Crystals of space group P4/nmm: elastic constant C33, heat capacity at 300 K and linear thermal expansion coefficient at 300 K

Below, 10 crystals of space group P4/nmm are compared by their elastic constant C33, heat capacity at 300 K and linear thermal expansion coefficient at 300 K. Every entry is a calculated result, obtained with PET-OMAD-S in UPET.

| crystal | C33 (GPa) | isobaric heat capacity at 300 K (J/(K·mol of atoms)) | linear thermal expansion at 300 K (×10⁻⁶/K) |
|---|---|---|---|
| TaMoN | 548.5 | 20.48 | 4.39 |
| TaMo | 319.6 | 23.82 | 5.78 |
| HfAu | 207.2 | 24.73 | 9.41 |
| HfSiSe | 148.2 | 23.19 | 9.58 |
| HfGeSe | 193.1 | 24.10 | 10.12 |
| TiAu | 219.9 | 23.89 | 10.23 |
| HfSnSe | 209.3 | 24.46 | 11.09 |
| NaFeAs | 56.1 | 23.34 | 16.18 |
| KMgP | 44.5 | 23.70 | 22.35 |
| KZnSb | 33.6 | 25.37 | 30.56 |

The elastic constant C33 ranges from 33.6 GPa for KZnSb to 548.5 GPa for TaMoN. In general, the elastic constant C33 falls as the linear thermal expansion coefficient at 300 K rises, though not in every case.

The tendency does not hold for HfSnSe and HfSiSe. Of the two, HfSnSe has the larger linear thermal expansion coefficient at 300 K, at 11.09 ×10⁻⁶/K compared with 9.58 ×10⁻⁶/K. Its elastic constant C33, however, is higher: 209.3 GPa compared with 148.2 GPa. Down the group, the elastic constant C33 rises at each step: HfSiSe 148.2 GPa, HfGeSe 193.1 GPa, HfSnSe 209.3 GPa.